# Table of elastic constant C12, Debye temperature and Young's modulus for crystals that contain tellurium

This data set lists the elastic constant C12, Debye temperature and Young's modulus of 14 crystals that contain tellurium, all calculated with PET-OMat-S in UPET.

```
crystal             C12 (GPa)  elastic Debye temperature (K)  Young's modulus (GPa)
NiCuTeSe (R3m)          63.29                          248.6                     78
ThInTe (P4/nmm)         68.67                          196.4                     77
MoTe2 (Pa-3)            45.72                          214.6                     73
Zn3TeS2 (P3m1)          34.41                          280.7                     69
Zn6TeSe4S (P3m1)        35.41                          265.9                     69
Zn6Te3SeS2 (P31m)       40.08                          240.2                     59
Sn3TeSe2 (P-3m1)        24.94                          209.8                     59
Sm2TeS2 (P-3m1)         52.88                          213.4                     58
Mg5Hg2TeS6 (R3m)        37.58                          238.3                     46
BeCd5Te4Se2 (P3m1)      30.45                          175.8                     40
Cd3HgTe2Se2 (P3m1)      31.02                          159.4                     37
NaZn2AlTe4 (I-42m)      27.09                          174.7                     33
NaAl2AgTe4 (I-4)        27.51                          147.3                     24
Li2CrTe2 (P-4m2)        12.42                          145.0                     18
```

As a rule, though not without exceptions, the crystals whose elastic constant C12 is higher are also those whose Young's modulus is higher. Set against Sn3TeSe2, Cd3HgTe2Se2 breaks the pattern: with 31.02 GPa its elastic constant C12 is higher than the 24.94 GPa of Sn3TeSe2, but with 37 GPa its Young's modulus is lower than the 59 GPa of Sn3TeSe2.